**Calculated effective electron mass and volume per atom of crystals that contain rubidium**

The table below lists the effective electron mass and volume per atom of 9 crystals that contain rubidium, as I calculated them with rSCAN in GPAW.

```
crystal	structure	electron mass (mₑ)	volume per atom (Å³)
RbK3F4	Pm-3m	0.53	19.539
RbKTe	half-Heusler	0.31	48.895
Rb3KF4	Pm-3m	0.49	21.288
RbH	rock salt	0.48	26.729
Rb2Se	antifluorite	0.33	43.440
RbKF2	P4/mmm	0.51	20.442
Rb2S	antifluorite	0.35	38.998
Rb2Te	antifluorite	0.31	52.225
RbI	rock salt	0.34	50.672
```

In the series Rb2S 0.35 mₑ, Rb2Se 0.33 mₑ, Rb2Te 0.31 mₑ, only one element changes, and the effective electron mass decreases at every step. As a rule, the effective electron mass falls as the volume per atom rises in this table, though not in every case. The tendency does not hold for RbI and RbKTe. The volume per atom of RbI is larger (50.672 Å³ against 48.895 Å³), but its effective electron mass (0.34 mₑ) is larger than that of RbKTe (0.31 mₑ).